# Crystals of two elements: Fermi velocity and density of states near the Fermi level

Below are Fermi velocity and density of states near the Fermi level of 16 crystals of two elements. None of the values is measured. They were computed in GPAW 26.7.0 with PW91. These calculations start from structures relaxed with PBE. Mean atomic mass comes from the chemical formula, not from the calculations.

| crystal | structure | mean Fermi velocity (×10⁵ m/s) | mean atomic mass (u) | DOS within 0.2 eV of the Fermi level (states/eV per atom) |
|---|---|---|---|---|
| TiH2 | fluorite | 1.89 | 17 | 0.59 |
| LiAl3 | I4/mmm | 11.09 | 22 | 0.33 |
| Al2Cu | CdI2 type | 9.71 | 39 | 0.26 |
| SiGe | NiAs type | 11.15 | 50 | 0.37 |
| FeCo | WC type | 2.24 | 57 | 1.59 |
| FeCo2 | I4/mmm | 3.76 | 58 | 0.79 |
| Ga2Cu | CdI2 type | 10.71 | 68 | 0.29 |
| MnMo | R-3m | 3.89 | 75 | 1.24 |
| ZnCd | WC type | 11.97 | 89 | 0.32 |
| Ba2N | R-3m | 2.81 | 96 | 0.62 |
| In2Cu | CdI2 type | 11.05 | 98 | 0.35 |
| PtAs2 | CdI2 type | 10.14 | 115 | 0.46 |
| FePt2 | I4/mmm | 5.20 | 149 | 0.71 |
| Pt2Rh | CdI2 type | 3.47 | 164 | 1.92 |
| BaPb | Cmcm | 3.74 | 172 | 0.43 |
| AuPt2 | CdI2 type | 3.97 | 196 | 1.20 |

Sorting by density of states near the Fermi level roughly reverses the order by Fermi velocity. The crystals with a higher density of states near the Fermi level mostly show a lower Fermi velocity. SiGe goes against this trend. Its density of states near the Fermi level is higher than that of Al2Cu, 0.37 states/eV per atom against 0.26 states/eV per atom. Yet its Fermi velocity is higher, 11.15 ×10⁵ m/s against 9.71 ×10⁵ m/s. MnMo and TiH2 form another exception. MnMo has the higher density of states near the Fermi level, at 1.24 states/eV per atom against 0.59 states/eV per atom. Yet its Fermi velocity is higher, at 3.89 ×10⁵ m/s against 1.89 ×10⁵ m/s. Along Al2Cu 9.71 ×10⁵ m/s, Ga2Cu 10.71 ×10⁵ m/s, In2Cu 11.05 ×10⁵ m/s, one element moves down a group. The Fermi velocity goes up without a break. A mean Fermi velocity of 10.49 ×10⁵ m/s holds for the 3 crystals that contain copper. The remaining ones average 5.79 ×10⁵ m/s. The highest Fermi velocity belongs to ZnCd, at 11.97 ×10⁵ m/s. The lowest belongs to TiH2, at 1.89 ×10⁵ m/s.